Calculations with SCAN+rVV10 in VASP 6.6.1 gave the band gaps of 17 crystals that contain bismuth, which are listed in the table. The mean atomic mass was worked out from the formula and was not part of the computed results.

\begin{tabular}{lrr}
\hline
crystal & band gap (eV) & mean atomic mass (u) \\
\hline
BiVO4 (I4\_1/amd) & 2.80 & 53.99 \\
GaBiSO6 (P312) & 2.73 & 45.20 \\
GaWBiO6 (P312) & 1.84 & 62.06 \\
BiFeO3 (R3c) & 1.77 & 62.56 \\
TaPb2BiO6 (Pmm2) & 1.53 & 90.03 \\
InBiTeS2 (Pm) & 0.70 & 103.10 \\
Bi2Te2O (C2/m) & 0.40 & 137.83 \\
Bi2Se3 (R3m) & 0.31 & 130.97 \\
In2Bi2Te5S (Pm) & 0.28 & 131.77 \\
Bi2Te3 (R3m) & 0.25 & 160.15 \\
BaBiO3 (R-3) & 0.25 & 78.86 \\
Bi2TeSe2 (Cm) & 0.23 & 140.70 \\
Bi2Te2Se (R-3m) & 0.22 & 150.43 \\
In2BiAs (P-4m2) & 0.00 & 128.39 \\
In4Bi3As (P-43m) & 0.00 & 145.14 \\
In2BiSb (P-4m2) & 0.00 & 140.09 \\
Bi2TeO2 (I4/mmm) & 0.00 & 115.51 \\
\hline
\end{tabular}

The 8 crystals that contain oxygen had a mean band gap of 1.42 eV, the others one of 0.22 eV. A higher mean atomic mass tended to go with a smaller band gap in this table. Not every pair followed it. Bi2Te3 had a higher mean atomic mass than In2BiAs (160.15 u against 128.39 u), but a band gap of 0.25 eV, which was larger than the 0.00 eV of In2BiAs.